VASP was used to compute the volume per atom, Fermi velocity and formation energy of 9 crystals of space group P-6m2 with LDA. The table collects the results. Unlike the other values, the mean atomic mass is fixed by the formula alone.

| crystal | mean atomic mass (u) | volume per atom (Å³) | mean Fermi velocity (×10⁵ m/s) | formation energy (eV/atom) |
|---|---|---|---|---|
| AlCu2Sn | 68.2 | 16.13 | 10.9 | −0.0637 |
| TiNbN2 | 42.2 | 9.71 | 3.8 | −1.8376 |
| ZrTiN2 | 41.8 | 10.37 | 5.4 | −2.0526 |
| TaMoN2 | 76.2 | 10.04 | 3.7 | −0.9716 |
| SnPbBi2 | 186.0 | 37.66 | 7.2 | 0.1643 |
| MgSiN2 | 20.1 | 12.60 | 2.1 | 0.1855 |
| AlAu2Sn | 134.9 | 19.88 | 11.2 | −0.2814 |
| VBC | 24.6 | 7.32 | 4.4 | −0.2202 |
| CdPbPF | 92.4 | 25.20 | 6.5 | −0.6418 |

At the top for Fermi velocity stands AlAu2Sn, with 11.2 ×10⁵ m/s. At the bottom stands MgSiN2, with 2.1 ×10⁵ m/s. There is a clear trend. A higher Fermi velocity tends to come with a higher mean atomic mass. A few crystals may break it.

Not every crystal fits. ZrTiN2 has a higher Fermi velocity than TaMoN2, 5.4 ×10⁵ m/s against 3.7 ×10⁵ m/s. Yet its mean atomic mass is lower, 41.8 u against 76.2 u. On average, the Fermi velocity is 9.8 ×10⁵ m/s for the 3 crystals that contain tin, and 4.3 ×10⁵ m/s for the others. Volumes from LDA tend to be a little too small. As a result, the densities come out slightly high.